The data set covers 11 point defects in crystals that contain calcium. For each of them the table gives the defect formation energy, gap between filled and empty levels and maximum atomic spin moment, calculated with PBEsol in Quantum ESPRESSO.

| crystal | crystal structure | defect | defect formation energy (eV) | gap between filled and empty levels (eV) | max. spin moment of an atom (μB) |
|---|---|---|---|---|---|
| Ca2BrN | R-3m | Br interstitial, +2.25% biaxial strain in the (0001) plane, cell of 29 atoms | 2.24 | 1.124 | 0.60 |
| CaF2 | fluorite | F vacancy, cell of 47 atoms | 6.63 | 0.883 | 0.03 |
| CaMg2I6 | – | I vacancy (next to 3 Mg), sheet, cell of 26 atoms | 3.47 | 0.577 | 0.09 |
| CaCl2 | fluorite | Cl vacancy, cell of 23 atoms | 4.33 | 0.469 | 0.04 |
| CaBrF | P4/nmm | Br vacancy, cell of 23 atoms | 4.23 | 0.195 | 0.03 |
| CaTiSiO5 | C2/c | Ca vacancy, cell of 31 atoms | 10.10 | 0.192 | 0.39 |
| CaMgZnO3 | P3m1 | Zn vacancy, cell of 23 atoms | 5.57 | 0.087 | 0.40 |
| CaZnF4 | I4_1/a | Zn vacancy, cell of 23 atoms | 8.26 | 0.039 | 0.18 |
| CaSO4 | P6_222 | Ca vacancy, cell of 35 atoms | 11.25 | 0.000 | 0.16 |
| CaMg4O5 | R-3m | Ca vacancy, cell of 39 atoms | 7.77 | 0.000 | 0.22 |
| CaMgO4 | P2_1/c | Mg vacancy, cell of 23 atoms | 7.35 | 0.000 | 0.17 |

Of all the crystals here, the Ca vacancy in CaSO4 has the highest defect formation energy (11.25 eV) and the Br interstitial in Ca2BrN the lowest defect formation energy (2.24 eV). Most crystals with a higher defect formation energy come out with a smaller gap between filled and empty levels. The F vacancy in CaF2 has a higher defect formation energy than the Br vacancy in CaBrF (6.63 eV against 4.23 eV), yet its gap between filled and empty levels is larger (0.883 eV against 0.195 eV). The Ca vacancy in CaTiSiO5 is a further exception when compared with the Mg vacancy in CaMgO4. Its defect formation energy of 10.10 eV is higher than the 7.35 eV of the Mg vacancy in CaMgO4, and still its gap between filled and empty levels of 0.192 eV is larger than the 0.000 eV of the Mg vacancy in CaMgO4. Averaged over the 5 crystals that contain oxygen, the defect formation energy is 8.41 eV. For the rest it is 4.86 eV. These are neutral defects. Any atom added or removed is taken from or given to the pure element.